Work function, density of states near the Fermi level and surface energy in a set of films with (010) faces that contain nitrogen

Here are work function, density of states near the Fermi level and surface energy for 9 films with (010) faces that contain nitrogen. Every value was calculated with PBEsol, using VASP.

```
crystal          crystal structure    film  work function (eV)  DOS within 0.2 eV of the Fermi level (states/eV per atom)  surface energy (J/m²)
Ta2NbN3(010)                  Amm2   4.4 Å                 4.1                                                      0.968                  3.426
HfTiN(010)                    Cmmm  14.9 Å                 3.6                                                      0.758                  2.860
ZrHf3N4(010)                  C2/m   8.0 Å                 3.5                                                      0.572                  3.059
Ti3CrN4(010)                  C2/m   7.4 Å                 3.6                                                      0.484                  2.769
HfNb2CN2(010)                 Imm2   4.4 Å                 3.1                                                      0.470                  1.774
Hf2Ti2NbN5(010)               Imm2   6.6 Å                 2.6                                                      0.435                  1.595
Zr2HfN3(010)                  C2/m  14.4 Å                 3.2                                                      0.352                  3.003
HfTaCrN3(010)                 Imm2   4.4 Å                 3.3                                                      0.327                  1.232
TiAl2N3(010)                  Pmmn   6.1 Å                 3.1                                                      0.167                  1.606
```

There is a tendency for work function and density of states near the Fermi level to rise together: where the work function is larger, the density of states near the Fermi level is usually higher too. An exception shows up with HfTaCrN3(010), whose work function of 3.3 eV is larger than that of HfNb2CN2(010) (3.1 eV). Its density of states near the Fermi level, 0.327 states/eV per atom, is nonetheless lower than the 0.470 states/eV per atom of HfNb2CN2(010). For TiAl2N3(010) the density of states near the Fermi level is 0.167 states/eV per atom, the lowest in the set, whereas Ta2NbN3(010) reaches 0.968 states/eV per atom, the highest.